## Computed elastic constant C44 and longitudinal speed of sound across crystals of space group P-4m2 that contain carbon

The table below lists the elastic constant C44 and longitudinal speed of sound of 16 crystals of space group P-4m2 that contain carbon, all calculated with PBEsol in VASP 6.6.1.

| crystal | C44 (GPa) | longitudinal speed of sound (km/s) |
|---|---|---|
| TaNbC2 | 79.7 | 6.1 |
| GeSiC2 | 213.5 | 9.6 |
| TiSnC2 | 58.2 | 6.3 |
| TiSi3C4 | 74.9 | 9.9 |
| SiC3 | 308.8 | 13.8 |
| HfTaC2 | 78.6 | 5.2 |
| Al2CS | 82.4 | 8.8 |
| Al2CO | 133.4 | 9.5 |
| NbSi3C4 | 95.0 | 9.0 |
| GePbC2 | 116.2 | 5.5 |
| GeSn2C | 51.4 | 4.6 |
| Al2TeC | 47.0 | 5.8 |
| GePb2C | 18.4 | 3.0 |
| MgScInC2 | 18.3 | 5.7 |
| WSiC2 | 65.9 | 6.2 |
| TiVC2 | 66.2 | 8.1 |

On the whole, a higher elastic constant C44 goes along with a higher longitudinal speed of sound in this set. This does not hold for GePbC2 and TiVC2: the elastic constant C44 of GePbC2 is higher (116.2 GPa compared with 66.2 GPa), but its longitudinal speed of sound is lower, 5.5 km/s against 8.1 km/s.

The 5 crystals that contain silicon have a mean longitudinal speed of sound of 9.7 km/s, against 6.2 km/s for the rest. Looking at the longitudinal speed of sound, the extremes are SiC3 at 13.8 km/s and GePb2C at 3.0 km/s.